For 10 point defects in crystals that contain tungsten we have calculated the substitution energy and change in volume per atom with SevenNet-0+D3(BJ), and the runs were done in SevenNet. The results are tabulated below.

| crystal | crystal structure | defect | substitution energy (eV) | change in volume (%) |
|---|---|---|---|---|
| WMoTeS3 | P3m1 | Ga-doped, cell of 36 atoms | 1.5 | 1.700 |
| WMoSe4 | P-6m2 | Cl-doped, −1.6% biaxial strain in the (0001) plane, cell of 24 atoms | -0.3 | 0.398 |
| WMoS4 | P-6m2 | Fe-doped, cell of 24 atoms | 2.5 | 1.336 |
| WMo3S8 | Imm2 | Fe-doped, cell of 24 atoms | 2.3 | 0.533 |
| WMoSe2S2 | P3m1 | Sb-doped, cell of 24 atoms | 1.0 | 1.995 |
| WMoTe2SeS | Cm | Ta-doped, cell of 24 atoms | -0.6 | 0.303 |
| WMo3Se8 | P-6m2 | Sc-doped, cell of 36 atoms | -0.8 | 0.547 |
| WSeS | P3m1 | Cl-doped, cell of 36 atoms | -0.1 | -0.237 |
| WS2 | P6_3/mmc | Sn-doped, cell of 24 atoms | 2.0 | 0.301 |
| W3MoS8 | Pmm2 | P-doped, cell of 24 atoms | 1.0 | -0.312 |

In this table there is no clear relation between substitution energy and change in volume per atom. The change in volume per atom is largest for Sb-doped WMoSe2S2 (1.995 %) and smallest for P-doped W3MoS8 (-0.312 %). All defects are taken as neutral. Defect energies refer to exchange of atoms with the pure elements.